# Results for crystals that contain chlorine: minimum direct gap, formation energy and effective electron mass

I used VASP 6.6.1 with rev-vdW-DF2 to calculate the minimum direct gap, formation energy and effective electron mass for 8 crystals that contain chlorine. The table gives the values I obtained.

```
crystal              minimum direct gap (eV)  formation energy (eV/atom)  electron mass (mₑ)
CuBiSCl2 (Cmcm)                        0.654                       −0.74                0.42
Al2PCl (P3m1)                          0.910                       −0.36                0.36
Sn2SbS2Cl3 (Cmc2_1)                    0.999                       −0.77                0.43
PdBrCl (Cc)                            1.033                       −0.54                0.65
ScInAsCl (R3m)                         1.515                       −0.93                1.17
Ge3SnCl8 (P-6m2)                       2.268                       −0.83                1.42
CdSiCl6 (R3)                           3.600                       −1.17                0.65
BaSnCl4 (R-3m)                         3.797                       −1.94                0.74
```

At the top of the range for formation energy is Al2PCl with −0.36 eV/atom, and at the bottom is BaSnCl4 with −1.94 eV/atom. Crystals with a higher formation energy mostly have a smaller minimum direct gap, though this is a tendency and not a strict rule. I noticed at least one case that does not fit. With −0.36 eV/atom, the formation energy of Al2PCl is higher than the −0.74 eV/atom of CuBiSCl2, but the minimum direct gap of Al2PCl is larger, at 0.910 eV against 0.654 eV.